### Results for point defects in crystals that contain germanium: maximum gap near the Fermi level, change in volume per atom and distance to the site's neighbours

This section reports maximum gap near the Fermi level, change in volume per atom and distance to the site's neighbours of 11 point defects in crystals that contain germanium, computed with r2SCAN in VASP.

```
crystal	crystal structure	defect	max. gap near the Fermi level (eV)	change in volume (%)	mean distance to neighbours (Å)
ZrGeO4	I4_1/a	Ta-doped, cell of 24 atoms	3.534	-1.2	2.17
Hf2SiGeO8	I-4	Ta-doped, cell of 24 atoms	3.374	-0.6	2.17
SiGeSn2O8	Cmmm	Ga-doped, cell of 48 atoms	2.347	0.6	2.00
ZnGeO3	R3c	In-doped, cell of 40 atoms	1.992	3.4	2.08
Ge3SnO8	Cmmm	N-doped, cell of 24 atoms	1.621	1.0	1.97
SiGe	Imm2	10% S	0.696	2.2	2.86
Si3Ge5	Pmm2	Ga-doped, cell of 32 atoms	0.651	0.0	2.43
Si7Ge	R3m	P-doped, cell of 32 atoms	0.640	-1.1	2.35
SiGe9	I-4m2	Al-doped, cell of 30 atoms	0.502	0.4	2.46
Si3Ge2	R-3m	Sb-doped, cell of 30 atoms	0.484	1.5	2.60
Si5Ge3	P-43m	10% In	0.306	4.2	2.51
```

The distance to the site's neighbours ranges from 1.97 Å for N-doped Ge3SnO8 to 2.86 Å for SiGe with 10% S. In general, the distance to the site's neighbours is smaller where the maximum gap near the Fermi level is larger. The relation is a tendency, not a rule. The tendency does not hold for Ta-doped ZrGeO4 compared with N-doped Ge3SnO8. With a larger maximum gap near the Fermi level (3.534 eV, against 1.621 eV for N-doped Ge3SnO8), Ta-doped ZrGeO4 has a larger distance to the site's neighbours, 2.17 Å against 1.97 Å. A mean distance to the site's neighbours of 2.08 Å is found for the 5 crystals that contain oxygen, and one of 2.54 Å for the rest.